Crystals that contain hafnium: volume per atom and density

This table covers volume per atom and density for 8 crystals that contain hafnium. The numbers come from calculations. They were run in SIESTA with WC. The atomic mass column needs no calculation. The formula fixes it.

| crystal | mean atomic mass (u) | volume per atom (Å³) | density (g/cm³) |
|---|---|---|---|
| HfAu2 (I4/mmm) | 191 | 18.0 | 17.6 |
| HfNi2W (Pmmm) | 120 | 14.0 | 14.2 |
| HfZnCu2 (Heusler) | 93 | 14.0 | 11.0 |
| Ba2HfTiO6 (Amm2) | 60 | 13.7 | 7.2 |
| SrHfO3 (R-3c) | 63 | 13.5 | 7.7 |
| CaHfO2F2 (R3m) | 48 | 12.1 | 6.6 |
| HfTi2C3 (P-3m1) | 52 | 10.8 | 8.0 |
| Hf2Ti3N5 (C2/m) | 57 | 10.3 | 9.2 |

Among these crystals, HfAu2 has the highest density. CaHfO2F2 has the lowest one. There is a trend here. Where the mean atomic mass is higher, the density is mostly higher as well. An exception is Ba2HfTiO6 compared with HfTi2C3. Its mean atomic mass is higher: 60 u versus 52 u. Its density is lower: 7.2 g/cm³ versus 8.0 g/cm³. More room per atom explains why Ba2HfTiO6 is less dense than HfTi2C3. The volume per atom of Ba2HfTiO6 is 13.7 Å³. That of HfTi2C3 is 10.8 Å³. This holds even though Ba2HfTiO6 has the heavier atoms. Density is mean atomic mass over volume per atom. Split the table into two groups. The 3 crystals that contain oxygen have a mean density of 7.2 g/cm³. The rest average 12.0 g/cm³.